### Calculated Poisson's ratio, band gap and volume per atom of crystals that contain magnesium

The Poisson's ratio, band gap and volume per atom in this table were calculated for 8 crystals that contain magnesium with PBEsol+D3. The calculations were run in SIESTA.

<table>
<tr><th>crystal</th><th>structure</th><th>Poisson's ratio</th><th>band gap (eV)</th><th>volume per atom (Å³)</th></tr>
<tr><td>MgCd3Se2S2</td><td>P3m1</td><td>0.4064</td><td>1.075</td><td>25.1</td></tr>
<tr><td>MgHgTeSe</td><td>Pmm2</td><td>0.3902</td><td>0.683</td><td>30.3</td></tr>
<tr><td>MgO</td><td>zinc blende</td><td>0.3504</td><td>3.419</td><td>12.1</td></tr>
<tr><td>SrMgSe2</td><td>R-3m</td><td>0.2532</td><td>2.375</td><td>24.5</td></tr>
<tr><td>MgBe2As2</td><td>P-3m1</td><td>0.2485</td><td>0.364</td><td>15.3</td></tr>
<tr><td>MgBe2P2</td><td>P-3m1</td><td>0.2445</td><td>0.478</td><td>13.8</td></tr>
<tr><td>Mg4SeO3</td><td>Pm-3m</td><td>0.1963</td><td>3.111</td><td>12.5</td></tr>
<tr><td>MgGeN2</td><td>R-3m</td><td>0.1743</td><td>2.184</td><td>9.5</td></tr>
</table>

- The Poisson's ratio ranges from 0.1743 for MgGeN2 to 0.4064 for MgCd3Se2S2.
- Taken as a whole, the table shows a tendency for the volume per atom to be larger in crystals whose Poisson's ratio is higher.
- MgO goes against this trend. Its Poisson's ratio is higher than that of MgBe2As2, 0.3504 against 0.2485. Yet its volume per atom is smaller, 12.1 Å³ against 15.3 Å³.
- SrMgSe2 and MgBe2As2 differ little in Poisson's ratio (0.2532 and 0.2485) but clearly in volume per atom (24.5 Å³ and 15.3 Å³).